For 6 crystals that contain sodium we calculated the minimum optical phonon frequency and volume per atom with PBE+U in SIESTA, and the results are in the table below. Keep in mind that the mean atomic mass is worked out from the formula alone.

| crystal | structure | mean atomic mass (u) | min. optical phonon at Γ (cm⁻¹) | volume per atom (Å³) |
|---|---|---|---|---|
| NaNiO2 | C2/m | 28.4 | 188.9 | 10.283 |
| NaCoO2 | R-3m | 28.5 | 204.8 | 9.709 |
| NaAuO2 | C2/m | 63.0 | 125.0 | 14.133 |
| Na2LiFeF6 | P-3m1 | 22.3 | -141.3 | 13.054 |
| Cs2NaFeF6 | Fm-3m | 45.9 | 79.0 | 16.973 |
| Cs2NaBiF6 | Fm-3m | 61.2 | -43.2 | 19.788 |

The highest minimum optical phonon frequency in the table belongs to NaCoO2 (204.8 cm⁻¹), the lowest minimum optical phonon frequency to Na2LiFeF6 (-141.3 cm⁻¹). There is a rough trend that the minimum optical phonon frequency is lower where the volume per atom is larger. Cs2NaFeF6 and Na2LiFeF6 do not follow this. The volume per atom of Cs2NaFeF6 is larger (16.973 Å³ versus 13.054 Å³), but its minimum optical phonon frequency of 79.0 cm⁻¹ is higher than the -141.3 cm⁻¹ of Na2LiFeF6. Looking at the 3 crystals that contain oxygen, their minimum optical phonon frequency averages 172.9 cm⁻¹. The other crystals average -35.2 cm⁻¹. A negative value in the phonon table marks an imaginary frequency, which means the structure is not stable in this form.